## Calculated mean nearest-neighbour distances of crystals that contain lead

For 13 crystals that contain lead, mean nearest-neighbour distances were calculated with vdW-DF in SIESTA 5.4.2 and are tabulated below. The column of mean atomic mass needs no calculation, since the formula fixes it.

```
crystal                    mean atomic mass (u)  mean nearest-neighbour distance (Å)
Ti2GePbO6 (I4mm)                             47                                1.979
PbTiO3 (P4mm)                                61                                2.020
ScNbPb2O6 (Amm2)                             65                                2.082
ScTaPb2O6 (Amm2)                             74                                2.089
BaTiSnPbO6 (Imm2)                            61                                2.091
Hf2SnPbO6 (Amm2)                             78                                2.124
PbTiO3 (cubic perovskite)                    61                                2.170
ZrPb2O4 (I4/mmm)                             81                                2.214
HfPbO3 (cubic perovskite)                    87                                2.273
SnPbO3 (cubic perovskite)                    75                                2.277
PbZrO3 (cubic perovskite)                    69                                2.290
Ba2PbO4 (I4/mmm)                             78                                2.343
PbF2 (fluorite)                              82                                2.633
```

PbF2 shows the largest mean nearest-neighbour distance here (2.633 Å), while Ti2GePbO6 shows the smallest (1.979 Å). Crystals whose mean atomic mass is higher tend to have a larger mean nearest-neighbour distance as well. Compared with PbZrO3, Hf2SnPbO6 has a higher mean atomic mass (78 u, 69 u) and still a smaller mean nearest-neighbour distance (2.124 Å, 2.290 Å).